We calculated densities of states near the Fermi level for 19 crystals that contain tin with WC, using SIESTA 5.4.2. The table gives the results. The underlying structures come from a prior relaxation with r2SCAN. The mean atomic mass column follows directly from each formula and was not calculated.

```
crystal              DOS within 0.2 eV of the Fermi level (states/eV per atom)  mean atomic mass (u)
Nb3Sn (Pm-3n)                                                            1.544                  99.4
MoSn (P2_13)                                                             0.959                 107.3
MoSnTe4 (P2/m)                                                           0.668                 120.8
ReSnTe4 (P2/m)                                                           0.541                 135.9
Pd3Pt2Ge2Sn3 (P3m1)                                                      0.480                 121.1
InAg4Sn2Sb (I4/mmm)                                                      0.472                 113.2
InCu4Sn2Sb (I4/mmm)                                                      0.442                  91.0
InAu4Sn2Sb (I4/mmm)                                                      0.422                 157.7
Ba2NbSnO6 (P4/mmm)                                                       0.416                  58.2
SnBiSbSe4 (R3m)                                                          0.356                 109.3
CdHg2SnTe4 (Pmmm)                                                        0.348                 142.8
CuAgAu2Sn2 (Immm)                                                        0.335                 133.8
PdSn4 (Ccce)                                                             0.332                 116.3
InCu3Ag2Sn2 (Pm)                                                         0.330                  94.8
Cu3Sn (Pmmn)                                                             0.265                  77.3
GaCu4Ag2Sn (Amm2)                                                        0.261                  82.3
CdHg2SnSe4 (Pmmm)                                                        0.200                 118.5
GeSn2Pb3 (P3m1)                                                          0.193                 155.3
CdHg2SnS4 (Pmmm)                                                         0.177                  95.1
```

Across these crystals, the density of states near the Fermi level gives no clear indication of the mean atomic mass. InAu4Sn2Sb and Ba2NbSnO6 match closely in density of states near the Fermi level, at 0.422 states/eV per atom and 0.416 states/eV per atom, while their mean atomic mass values, 157.7 u and 58.2 u, are clearly apart. Replacing one element by the next in its group raises the density of states near the Fermi level each time: CdHg2SnS4 0.177 states/eV per atom, CdHg2SnSe4 0.200 states/eV per atom, CdHg2SnTe4 0.348 states/eV per atom. Nb3Sn has the highest density of states near the Fermi level in the table, 1.544 states/eV per atom. The lowest density of states near the Fermi level, 0.177 states/eV per atom, belongs to CdHg2SnS4.